**Results for crystals of space group Fmm2, volume per atom and density**

Here are the calculated volume per atom and density for 15 crystals of space group Fmm2, obtained with PET-OMat-S in UPET. For completeness: the mean atomic mass is derived from the formula alone.

| crystal | mean atomic mass (u) | volume per atom (Å³) | density (g/cm³) |
|---|---|---|---|
| AlGaIn2Sb4 | 102 | 33.2 | 5.1 |
| AlGaIn2As4 | 78 | 26.5 | 4.9 |
| Al3Cu2Rh | 52 | 14.1 | 6.1 |
| Ti3Co2Mo | 60 | 14.3 | 6.9 |
| Ca2Hf2S3O3 | 58 | 17.9 | 5.4 |
| SiC3 | 16 | 8.5 | 3.1 |
| CdAg2SnTe2Se2 | 108 | 31.9 | 5.6 |
| Al3GaSb2As2 | 68 | 26.8 | 4.2 |
| Ga2Au2Te3Se | 124 | 44.5 | 4.6 |
| FeNi3B2 | 42 | 8.8 | 8.0 |
| Si2Ge3Pb2C | 88 | 23.5 | 6.2 |
| AlGaIn2N4 | 48 | 13.5 | 5.9 |
| Ga2B2Sb3P | 70 | 21.5 | 5.4 |
| CuPd5As2P2 | 81 | 18.2 | 7.4 |
| AlGaIn2P4 | 56 | 23.4 | 4.0 |

The volume per atom is largest for Ga2Au2Te3Se (44.5 Å³) and smallest for SiC3 (8.5 Å³). On the whole, the volume per atom is larger where the mean atomic mass is higher. CuPd5As2P2 and Al3GaSb2As2 go against this. The mean atomic mass of CuPd5As2P2 is higher (81 u against 68 u), but its volume per atom is smaller (18.2 Å³ against 26.8 Å³).

Whether each of these crystals can actually be made is not something these calculations show. Some are known only on paper.